The table below lists the minimum direct gap and effective hole mass of 15 crystals of space group Imm2, all calculated with LDA in GPAW.

```
crystal     minimum direct gap (eV)  hole mass (mₑ)
Al2GaAs3                        1.4           0.186
YScAlN3                         0.9           0.422
MgZn2Te3                        1.6           0.244
AlIn2Sb3                        0.3           0.057
Pb4Se3S                         0.9           0.202
Al2GaAs2P                       1.6           0.227
SiGe2SnO8                       2.0           1.282
Si3Ge3N8                        2.1           0.758
AlIn2As3                        0.3           0.069
Li2Bi2Se3S                      0.6           0.115
Al2InAs2P                       1.5           0.217
Al2InSb2As                      0.6           0.125
MgZn2S3                         2.5           0.437
MgZn2Se3                        1.6           0.294
ZnCdHgS3                        0.6           0.187
```

At one end of the range stands SiGe2SnO8, with an effective hole mass of 1.282 mₑ, and at the other AlIn2Sb3, with 0.057 mₑ. In most cases, a crystal with a larger effective hole mass than another also has a larger minimum direct gap. Not every pair follows this pattern. Although YScAlN3 has a larger effective hole mass than Al2GaAs2P, 0.422 mₑ versus 0.227 mₑ, its minimum direct gap of 0.9 eV is smaller than that of Al2GaAs2P, which is 1.6 eV. The 4 crystals that contain indium have a mean effective hole mass of 0.117 mₑ, compared with 0.396 mₑ for the rest. A consistent decline in effective hole mass appears down the group in the series MgZn2S3 0.437 mₑ, MgZn2Se3 0.294 mₑ, MgZn2Te3 0.244 mₑ.